**Results for crystals of space group Pnnm: lattice parameter a, density and density of states near the Fermi level**

The table lists the lattice parameter a, density and density of states near the Fermi level of 9 crystals of space group Pnnm, which I calculated with PBEsol in SIESTA. The mean atomic mass is not a calculated result but follows from the formula.

| crystal | a (Å) | density (g/cm³) | DOS within 0.2 eV of the Fermi level (states/eV per atom) | mean atomic mass (u) |
|---|---|---|---|---|
| SnC | 5.90 | 6.57 | 0.088 | 65 |
| CoNiAs2 | 4.96 | 8.08 | 0.686 | 67 |
| CoSe2 | 4.90 | 7.04 | 0.854 | 72 |
| CuSe2 | 5.04 | 6.29 | 0.516 | 74 |
| PtSi2 | 5.67 | 8.76 | 0.330 | 84 |
| Ge2Sn | 6.26 | 6.21 | 0.471 | 88 |
| CoPdSn2 | 5.34 | 9.08 | 0.565 | 101 |
| CoTe2 | 5.35 | 8.08 | 0.875 | 105 |
| PtGe2 | 5.82 | 10.62 | 0.354 | 113 |

As a tendency, the crystals whose lattice parameter a is larger have a lower density of states near the Fermi level. Compared with PtSi2, Ge2Sn has a larger lattice parameter a (6.26 Å against 5.67 Å) and still a density of states near the Fermi level that is higher (0.471 states/eV per atom against 0.330 states/eV per atom).

I find a further exception in CoNiAs2 and CoTe2. For CoNiAs2 I get a lattice parameter a of 4.96 Å and a density of states near the Fermi level of 0.686 states/eV per atom, whereas CoTe2, with the larger lattice parameter a of 5.35 Å, has a density of states near the Fermi level of 0.875 states/eV per atom, which is higher. Averaged over the 4 crystals that contain cobalt, the lattice parameter a is 5.14 Å, against 5.74 Å for the rest.